8 crystals of three elements listed. Their mean nearest-neighbour distance, density and Fermi velocity were calculated with r2SCAN, run in GPAW. The mean atomic mass column comes from the formula, not from the calculations.

```json
[
  {"crystal": "Li2MgIn", "structure": "Heusler", "mean nearest-neighbour distance (Å)": 2.8930, "mean atomic mass (u)": 38.3, "density (g/cm³)": 3.408, "mean Fermi velocity (×10⁵ m/s)": 10.690},
  {"crystal": "WSiGe2", "structure": "P-4m2", "mean nearest-neighbour distance (Å)": 2.4320, "mean atomic mass (u)": 89.3, "density (g/cm³)": 6.626, "mean Fermi velocity (×10⁵ m/s)": 3.138},
  {"crystal": "TiVN2", "structure": "R-3m", "mean nearest-neighbour distance (Å)": 2.0852, "mean atomic mass (u)": 31.7, "density (g/cm³)": 5.784, "mean Fermi velocity (×10⁵ m/s)": 4.716},
  {"crystal": "InBC", "structure": "P-6m2", "mean nearest-neighbour distance (Å)": 2.0356, "mean atomic mass (u)": 45.9, "density (g/cm³)": 6.225, "mean Fermi velocity (×10⁵ m/s)": 7.711},
  {"crystal": "TiCuMo", "structure": "half-Heusler", "mean nearest-neighbour distance (Å)": 2.5943, "mean atomic mass (u)": 69.1, "density (g/cm³)": 6.404, "mean Fermi velocity (×10⁵ m/s)": 2.282},
  {"crystal": "MnPd2Sn", "structure": "Heusler", "mean nearest-neighbour distance (Å)": 2.7722, "mean atomic mass (u)": 96.6, "density (g/cm³)": 9.783, "mean Fermi velocity (×10⁵ m/s)": 8.326},
  {"crystal": "CuPd2Sn", "structure": "Heusler", "mean nearest-neighbour distance (Å)": 2.7191, "mean atomic mass (u)": 98.8, "density (g/cm³)": 10.602, "mean Fermi velocity (×10⁵ m/s)": 9.705},
  {"crystal": "LiMgH2", "structure": "P4/mmm", "mean nearest-neighbour distance (Å)": 2.0362, "mean atomic mass (u)": 8.3, "density (g/cm³)": 1.142, "mean Fermi velocity (×10⁵ m/s)": 6.756}
]
```

For density, CuPd2Sn is at the top with 10.602 g/cm³ and LiMgH2 at the bottom with 1.142 g/cm³. Where the density is higher, the mean atomic mass is mostly higher as well. Compare TiVN2 and Li2MgIn. TiVN2 has the higher density, 5.784 g/cm³ against 3.408 g/cm³. But its mean atomic mass is lower, 31.7 u against 38.3 u. The atoms of Li2MgIn take up more room than those of TiVN2: 18.6 Å³ against 9.1 Å³ per atom. That is why Li2MgIn is less dense even with heavier atoms. Density is mean atomic mass over volume per atom.